Here we turn to 13 crystals of space group I4mm. Their minimum direct gaps, as listed in the table, come from calculations with r2SCAN+rVV10 performed in the unnamed code. As for the mean atomic mass, it follows from the formula alone and is not a product of the calculations.

```
crystal	minimum direct gap (eV)	mean atomic mass (u)
ZrTiPb2O6	3.0	64.9
ZrTiGe2O6	2.9	38.0
ZnPb3O4	2.2	93.9
SnPb3O4	2.2	100.5
ZnSn3O4	2.1	60.7
BaTa2Al2Pb3O12	2.1	68.3
BaNb2Al2Pb3O12	1.4	59.5
Sr2Ca2BiSbO	1.2	86.0
YScInN3	1.0	48.5
BaSrCa2Sb2O	0.9	80.7
CdGePb2O4	0.9	82.9
MgCdPb2O4	0.6	76.9
ZnCdPb2O4	0.5	82.0
```

The largest minimum direct gap in the table, 3.0 eV, belongs to ZrTiPb2O6, whereas ZnCdPb2O4 has the smallest, 0.5 eV. No clear relation between minimum direct gap and mean atomic mass emerges from this table. Of the crystals listed, 3 contain cadmium. Their mean minimum direct gap is 0.7 eV, against 1.9 eV for the remainder.